This table contains 9 crystals of space group Imm2 with their volume per atom and formation energy, calculated with PET-OMat-S in UPET 0.3.1.

```
crystal      volume per atom (Å³)  formation energy (eV/atom)
Ca2MgZnPd                   24.32                       -0.45
Al2InAs3                    25.35                       -0.39
Ga3Sb2P                     26.66                       -0.20
AlNiCu                      12.07                       -0.35
Ga3In2As3P2                 24.82                       -0.29
Al2MoB2                     12.64                        0.04
Mg5TeSe3S                   27.51                       -1.19
Hf3Si3N8                    11.32                       -1.12
AlGaTeS2                    26.62                       -0.73
```

- Volume per atom ranges from 11.32 Å³ for Hf3Si3N8 to 27.51 Å³ for Mg5TeSe3S.
- Across the listed crystals, volume per atom and formation energy vary without a clear connection.
- Crystals that contain gallium (3 entries) have a mean volume per atom of 26.03 Å³, the others one of 18.87 Å³.
- For Ga3Sb2P and AlGaTeS2, volume per atom is nearly the same, 26.66 Å³ and 26.62 Å³. Formation energy, at -0.20 eV/atom and -0.73 eV/atom, is clearly different.

Some of these crystals exist only on paper. Calculations of this kind cannot show which of them can be made.